The band gap, mean nearest-neighbour distance and ionisation energy of 14 films with (11-20) faces were calculated with PBE, using the unnamed code, and are given in the table.

```
crystal,crystal structure,film,band gap (eV),mean nearest-neighbour distance (Å),ionisation energy (eV)
LiTaO3(11-20),R3c,5.2 Å,3.90,1.870,6.3
Mg4TeSe3(11-20),R3m,10.8 Å,2.17,2.578,5.7
AlN(11-20),P6_3/mmc,8.3 Å,1.98,1.891,4.8
GaIn4P5(11-20),R3m,4.2 Å,1.87,2.454,5.5
SrCeO3(11-20),P3m1,7.7 Å,1.87,2.208,4.3
MgCdTe2(11-20),R3m,7.0 Å,1.85,2.784,5.5
CdHgS2(11-20),R3m,4.2 Å,1.60,2.481,5.8
SnPbSeS(11-20),R3m,8.5 Å,1.09,2.720,4.5
In4SbAs3(11-20),P3m1,8.9 Å,0.91,2.675,5.0
AlGaCu2O4(11-20),P-3m1,7.4 Å,0.87,1.859,4.7
AlInSbAs(11-20),P3m1,10.9 Å,0.82,2.568,5.0
Al3SbAs2(11-20),P3m1,10.3 Å,0.63,2.499,5.0
In4P3N(11-20),R3m,6.1 Å,0.60,2.397,5.1
Si2GeSnC2(11-20),P3m1,3.5 Å,0.59,1.932,4.6
```

Between mean nearest-neighbour distance and ionisation energy the table shows no evident link. The mean nearest-neighbour distance of MgCdTe2(11-20), 2.784 Å, is the largest in the table. That of AlGaCu2O4(11-20), 1.859 Å, is the smallest. LiTaO3(11-20) and AlN(11-20) have nearly equal mean nearest-neighbour distance (1.870 Å, 1.891 Å) but clearly different ionisation energy (6.3 eV, 4.8 eV).